Computed volume per atom and density for a set of crystals of three elements

The following table gives 14 crystals of three elements together with their volume per atom and density, as obtained from CHGNet 0.3.0 calculations run in the chgnet package. Do not mistake the mean atomic mass for a computed property, because it comes straight from the formula of each crystal.

| crystal | structure | volume per atom (Å³) | mean atomic mass (u) | density (g/cm³) |
|---|---|---|---|---|
| DyPtBi | half-Heusler | 25.635 | 188.85 | 12.2 |
| PdPtSi2 | Pmn2_1 | 15.316 | 89.42 | 9.7 |
| MnAlNi2 | Heusler | 12.060 | 49.83 | 6.9 |
| GeSnSe2 | R-3m | 25.137 | 87.32 | 5.8 |
| LaSO | Cmce | 19.555 | 62.32 | 5.3 |
| Cd2SeS | P-4m2 | 27.963 | 83.96 | 5.0 |
| Al3BSb4 | Pmm2 | 25.869 | 72.35 | 4.6 |
| Ti2MnO4 | spinel | 11.540 | 30.67 | 4.4 |
| Fe2OF3 | Pmn2_1 | 12.187 | 30.78 | 4.2 |
| TiSiO4 | Cmmm | 9.281 | 23.32 | 4.2 |
| Sc3Al2N5 | I4/mmm | 10.435 | 25.89 | 4.1 |
| CuMoF6 | R-3 | 13.832 | 34.19 | 4.1 |
| CaGa2P2 | P6_3/mmc | 21.202 | 48.29 | 3.8 |
| GaB2P3 | Cmc2_1 | 14.361 | 30.71 | 3.6 |

- Cd2SeS stands out with the largest volume per atom in the table (27.963 Å³), while the smallest volume per atom belongs to TiSiO4 (9.281 Å³).
- As a rule, though not without exceptions, the crystals whose mean atomic mass is higher also have a larger volume per atom.
- Not every pair follows this pattern. Compare PdPtSi2 and Al3BSb4: PdPtSi2 has the higher mean atomic mass, 89.42 u to 72.35 u, and still its volume per atom, 15.316 Å³, is smaller than the 25.869 Å³ of Al3BSb4.
- Another exception is found with MnAlNi2 and GaB2P3. MnAlNi2 has the higher mean atomic mass of the two (49.83 u against 30.71 u), yet its volume per atom is smaller than that of GaB2P3 (12.060 Å³ against 14.361 Å³).